# The density of states near the Fermi level and work function of films that contain tin from calculation

The table that follows gives calculated values of density of states near the Fermi level and work function for 16 films that contain tin. All calculations were run in GPAW with PBE. The crystal structures had been relaxed beforehand with PBEsol.

```
crystal            crystal structure                    film  DOS within 0.2 eV of the Fermi level (states/eV per atom)  work function (eV)
Li2AgSn2(001)               I4_1/amd                  19.8 Å                                                        0.4                3.83
TiSnSe(11-20)                   P3m1                   6.7 Å                                                        0.8                4.20
Ni2CuSn(100)                    Ama2                   8.5 Å                                                        0.7                4.66
AlAuSn2(11-20)                 P-3m1                   9.0 Å                                                        0.4                4.16
AuSn2Sb2(100)                   Aea2                  13.1 Å                                                        0.4                4.06
GeSn(100)                       C2/m                  16.1 Å                                                        0.4                4.19
Y2AlSi2Sn(010)                  C2/m                   4.2 Å                                                        0.5                3.28
Li2CdGe2Sn(11-20)                R3m                   6.7 Å                                                        0.4                4.10
Co2Sn3Bi(101)                      –  8 Å, Bi at the surface                                                        0.8                4.03
SiSn(11-20)                NiAs type                   3.8 Å                                                        0.6                4.77
Li2Hf3Sn5(11-20)                   –  8 Å, Li at the surface                                                        0.7                3.52
ScCoSn(110)                     Fmmm                   9.1 Å                                                        0.8                3.51
CdAuSn2(10-10)                 P-3m1                  11.7 Å                                                        0.4                4.03
InSn(100)                       C2/m                  10.8 Å                                                        0.5                3.83
CuAg2Sn(100)                  Pmn2_1                   6.9 Å                                                        0.3                4.45
PtSn4(110)                      Ccce                   8.4 Å                                                        0.5                4.11
```

At the upper end of the work function values stands SiSn(11-20) with 4.77 eV. The lower end is held by Y2AlSi2Sn(010), with 3.28 eV. In this set, knowing the work function of a crystal says little about its density of states near the Fermi level. Consider TiSnSe(11-20) and GeSn(100). Their work function is practically the same, 4.20 eV against 4.19 eV, but their density of states near the Fermi level is not, at 0.8 states/eV per atom against 0.4 states/eV per atom.